# Minimum optical phonon frequency, formation energy and mean nearest-neighbour distance across crystals that contain silicon

We now look at 13 crystals that contain silicon. Their minimum optical phonon frequency, formation energy and mean nearest-neighbour distance, as given below, come from r2SCAN calculations carried out in VASP 6.6.1.

| crystal | min. optical phonon at Γ (cm⁻¹) | formation energy (eV/atom) | mean nearest-neighbour distance (Å) |
|---|---|---|---|
| Si3C (P3m1) | 103.9 | 0.28 | 2.0261 |
| Si3Sn (R3m) | 83.2 | 0.14 | 2.4147 |
| SiGe (Ama2) | 71.6 | 0.01 | 2.3784 |
| SiC (P6_3mc) | 200.3 | -0.36 | 1.8836 |
| PtSi2 (fluorite) | 256.8 | -0.43 | 2.4961 |
| NiIrSi4 (P4/mmm) | 133.1 | -0.47 | 2.3680 |
| V3Si (Pm-3n) | 75.7 | -0.50 | 2.4104 |
| ThFe2Si2 (I4/mmm) | 130.9 | -0.53 | 2.4439 |
| IrSi2 (fluorite) | 271.2 | -0.54 | 2.4593 |
| IrSi (Pnma) | 86.6 | -0.74 | 2.4087 |
| SiSn6O8 (F-43m) | -83.4 | -1.70 | 1.9413 |
| TiSi3O8 (Pmmm) | 164.1 | -2.95 | 1.7854 |
| SiO2 (P3_221) | 132.5 | -3.06 | 1.6125 |

Among these crystals, IrSi2 has the highest minimum optical phonon frequency, at 271.2 cm⁻¹, and SiSn6O8 the lowest minimum optical phonon frequency, at -83.4 cm⁻¹. In this table, the mean nearest-neighbour distance and the minimum optical phonon frequency show no clear relation to each other. The negative values in the phonon table should not be read literally. They represent imaginary frequencies, which signal that this form of the structure is not stable.